### How crystals that contain aluminium compare: minimum direct gap, effective hole mass and volume per atom

This table covers 9 crystals that contain aluminium. Its columns show the minimum direct gap, effective hole mass and volume per atom. Each value is the result of a calculation with PBEsol, done in Quantum ESPRESSO.

```
crystal     structure  minimum direct gap (eV)  hole mass (mₑ)  volume per atom (Å³)
AlIn4SbP4         I-4                    0.772            0.15                  25.7
Al5GaSb2P4         Cm                    0.615            0.28                  22.9
ZnAlAsSe          R3m                    1.323            0.23                  22.6
AlGa2AsP2       I-4m2                    1.353            0.21                  21.0
AlGaAu2S4         I-4                    0.306            0.19                  20.6
Al4GaP4N         Imm2                    0.552            0.44                  18.1
AlTlF4         I4/mcm                    4.123            1.30                  13.8
YSc2AlN4           Pm                    2.013            0.52                  13.4
ScAl2BiO6       P-3m1                    2.425            1.25                  11.4
```

At the top for minimum direct gap stands AlTlF4, with 4.123 eV. At the bottom stands AlGaAu2S4, with 0.306 eV. The minimum direct gap and the effective hole mass tend to rise together. Where the minimum direct gap is larger, the effective hole mass is usually larger too. The tendency does not hold for AlGa2AsP2 and Al4GaP4N. With 1.353 eV against 0.552 eV, AlGa2AsP2 has the larger minimum direct gap, but with 0.21 mₑ against 0.44 mₑ, its effective hole mass is smaller.